GPAW calculations with GLLB-SC provided the band gaps of the 10 crystals of three elements in the table. These calculations used structures relaxed in advance with PBEsol. The column of mean atomic mass depends only on the formula of each crystal, not on the calculations.

```json
[
  {"crystal": "CsPbBr3", "structure": "Pnma", "mean atomic mass (u)": 116.0, "band gap (eV)": 4.832},
  {"crystal": "Sc2CdSe4", "structure": "I-4", "mean atomic mass (u)": 74.0, "band gap (eV)": 3.635},
  {"crystal": "NaInSe2", "structure": "R-3m", "mean atomic mass (u)": 73.9, "band gap (eV)": 2.272},
  {"crystal": "Hf5SiN8", "structure": "R-3m", "mean atomic mass (u)": 73.8, "band gap (eV)": 2.632},
  {"crystal": "Hf3TiS8", "structure": "I-42m", "mean atomic mass (u)": 70.0, "band gap (eV)": 1.495},
  {"crystal": "Ge3Sn3N8", "structure": "R3", "mean atomic mass (u)": 49.0, "band gap (eV)": 1.815},
  {"crystal": "Ga3BP4", "structure": "P-43m", "mean atomic mass (u)": 43.0, "band gap (eV)": 1.827},
  {"crystal": "GeSnO4", "structure": "P2_1/c", "mean atomic mass (u)": 42.6, "band gap (eV)": 2.994},
  {"crystal": "Li2WO4", "structure": "spinel", "mean atomic mass (u)": 37.4, "band gap (eV)": 7.164},
  {"crystal": "AlBN2", "structure": "R-3m", "mean atomic mass (u)": 16.5, "band gap (eV)": 4.699}
]
```

Among the crystals listed, the mean atomic mass gives no clear indication of the band gap.